For 6 crystals of space group P4_2/mnm, the band gap, median optical transition energy and refractive index at 589 nm were obtained from r2SCAN calculations carried out in VASP 6.6.1, and the results are compiled below.

```
crystal,band gap (eV),median optical transition energy (eV),refractive index at 589 nm
LiO,3.743,9.804,1.621
In3Fe,0.373,2.342,5.251
BeS,3.764,7.941,2.312
BeO,8.051,15.157,1.671
Ta2ZnO6,3.392,7.209,2.372
In3Os,0.608,3.147,4.624
```

The band gaps range from 0.373 eV for In3Fe to 8.051 eV for BeO. A larger band gap is generally accompanied by a higher median optical transition energy, although the trend is not strict. This tendency is not followed by BeS and LiO. Although the band gap of BeS is larger (3.764 eV against 3.743 eV), its median optical transition energy of 7.941 eV is lower than the 9.804 eV of LiO. When the crystals are divided according to whether they contain oxygen, mean band gaps of 5.062 eV (for the 3 that do) and 1.582 eV (for the others) are obtained.